Table of minimum optical phonon frequency, Young's modulus and elastic constant C12 for crystals of three elements

This table covers 18 crystals of three elements. For each one it gives the minimum optical phonon frequency, Young's modulus and elastic constant C12. We calculated these with PET-OMAD-S, using UPET.

| crystal | min. optical phonon at Γ (cm⁻¹) | Young's modulus (GPa) | C12 (GPa) |
|---|---|---|---|
| Al2GaAs3 (P3m1) | 56 | 92.54 | 41.9 |
| HfSiO (P4/nmm) | 101 | 270.10 | 127.1 |
| InCuAg2 (P3m1) | 54 | 72.82 | 82.9 |
| SiGe3S8 (R-3m) | 95 | 104.85 | 30.6 |
| Ti3SiS8 (R-3m) | 73 | 78.30 | 27.5 |
| ZrSnSe4 (I-4) | 44 | 11.01 | 8.3 |
| NbSi4C5 (P3m1) | 67 | 173.53 | 87.1 |
| PtIrSi (half-Heusler) | 186 | 234.52 | 142.7 |
| Zn2CdS3 (I-4m2) | 61 | 71.60 | 35.3 |
| TlPbI3 (cubic perovskite) | −45 | 13.51 | 4.5 |
| CuAsS2 (P3m1) | 24 | 74.29 | 69.4 |
| Li4AsI (I4/mmm) | −59 | 32.21 | 16.2 |
| SiPb3S8 (R-3m) | 37 | 43.18 | 14.7 |
| KCuTe (P6_3/mmc) | 39 | 48.41 | 34.5 |
| ScInN2 (P-4m2) | 155 | 117.07 | 75.5 |
| ScAuSi (half-Heusler) | 220 | 118.65 | 103.5 |
| LiAlC (P6_3/mmc) | −89 | 116.62 | 146.6 |
| Sc3Ge2Cl (P-3m1) | 87 | 62.88 | 39.3 |

Crystals with a higher Young's modulus mostly have a higher elastic constant C12 as well. This is a trend, not a strict rule. An exception is SiGe3S8. Its Young's modulus is higher than that of InCuAg2, at 104.85 GPa against 72.82 GPa. Its elastic constant C12 is lower, though, at 30.6 GPa against 82.9 GPa. Ti3SiS8 and Sc3Ge2Cl are also an exception. Ti3SiS8 has the higher Young's modulus (78.30 GPa against 62.88 GPa), but its elastic constant C12 is lower (27.5 GPa against 39.3 GPa). For Young's modulus, ScInN2 and LiAlC are almost equal (117.07 GPa and 116.62 GPa). For elastic constant C12, they are clearly apart (75.5 GPa and 146.6 GPa). LiAlC has the highest elastic constant C12 in the table, at 146.6 GPa. TlPbI3 has the lowest elastic constant C12, at 4.5 GPa. In the table, a negative phonon frequency stands for an imaginary frequency. An imaginary frequency means that the structure is not stable in this form.